### Calculated density and effective hole mass of crystals of space group P4/mmm

We report the density and effective hole mass of 13 crystals of space group P4/mmm, calculated at the LAK level with VASP.

```
crystal,density (g/cm³),hole mass (mₑ)
TaAlPb2O6,9.57,0.559
BaHf2SnO6,8.13,0.566
BaZrAl2O6,5.87,1.965
LiGaO2,5.29,1.299
YScN2,4.99,0.379
YAlN2,4.85,0.296
CsRbPb2Br6,4.33,0.215
Sr2CaSbN,4.32,0.228
CsCdBrCl2,4.18,0.620
SrCa2SbN,4.00,0.212
Sr2CaAsBr3,3.71,0.432
SrCa2AsBr3,3.56,0.414
K2IBr,2.96,1.125
```

Comparison of the density with the effective hole mass reveals no consistent trend across these crystals. BaZrAl2O6 shows the largest effective hole mass of the set (1.965 mₑ). At the other end lies SrCa2SbN, with 0.212 mₑ.